# A comparison of mean nearest-neighbour distance, work function and surface energy among films with (10-10) faces

Using r2SCAN calculations run in the unnamed code, the mean nearest-neighbour distance, work function and surface energy were determined for 11 films with (10-10) faces. The results are shown below.

```
crystal          crystal structure    film  mean nearest-neighbour distance (Å)  work function (eV)  surface energy (J/m²)
WB3(10-10)                    R-3m   6.0 Å                                 1.80               5.381                  3.678
YTaC2(10-10)                  R-3m   5.6 Å                                 2.10               3.878                  3.089
ZrHfC2(10-10)                 R-3m   4.7 Å                                 2.15               3.928                  4.162
Ti2GaC(10-10)             P6_3/mmc  10.5 Å                                 2.24               3.822                  2.749
CoS(10-10)               NiAs type  14.3 Å                                 2.26               5.284                  0.702
FeCo8Ni3(10-10)              P-31m   3.7 Å                                 2.32               4.341                  2.568
HfCr2(10-10)              P6_3/mmc   8.6 Å                                 2.49               3.642                  2.826
Ru(10-10)                      hcp   7.0 Å                                 2.61               4.765                  3.173
AuPd2Te6(10-10)              P-31m  12.3 Å                                 2.65               4.949                  0.637
Al5W(10-10)                 P6_322  12.8 Å                                 2.68               4.149                  2.220
Ir3W(10-10)               P6_3/mmc  14.3 Å                                 2.68               5.075                  3.208
```

Among all entries, the largest work function is found for WB3(10-10) and the smallest work function for HfCr2(10-10), with values of 5.381 eV and 3.642 eV respectively. The mean nearest-neighbour distance and the work function do not appear to be related in any consistent way for these crystals. Averaged over the 3 crystals that contain carbon, the work function is 3.876 eV, compared with 4.698 eV for the others. Ti2GaC(10-10) and CoS(10-10) have almost the same mean nearest-neighbour distance, 2.24 Å and 2.26 Å, yet their values of the work function differ clearly, at 3.822 eV and 5.284 eV.